Results for crystals that contain germanium: density and mean nearest-neighbour distance

The table below lists the density and mean nearest-neighbour distance of 7 crystals that contain germanium, as they were calculated with r2SCAN+D3(BJ) in VASP 6.6.1. Unlike the other columns, the mean atomic mass was not calculated but taken from the chemical formula.

```
crystal,mean atomic mass (u),density (g/cm³),mean nearest-neighbour distance (Å)
ZrGeTe4 (Cmc2_1),112.4,6.26,2.732
SiGeBi2Te6 (P31m),128.4,6.30,2.634
AlGeTe3 (P-31m),96.5,5.39,2.590
Ge5Sn3 (Pm),89.9,5.54,2.538
Ge4Se7S (Pm),72.9,5.39,2.518
Ge2PbC3 (P3m1),64.7,7.44,1.903
GeF4 (C2/c),29.7,3.66,1.700
```

The values of the mean nearest-neighbour distance spanned the range between GeF4, with 1.700 Å, and ZrGeTe4, with 2.732 Å. The mean nearest-neighbour distance and the mean atomic mass went largely together: a larger mean nearest-neighbour distance usually came with a higher mean atomic mass. One exception was ZrGeTe4: its mean nearest-neighbour distance was larger than that of SiGeBi2Te6 (2.732 Å against 2.634 Å), yet its mean atomic mass, 112.4 u, was lower than the 128.4 u of SiGeBi2Te6.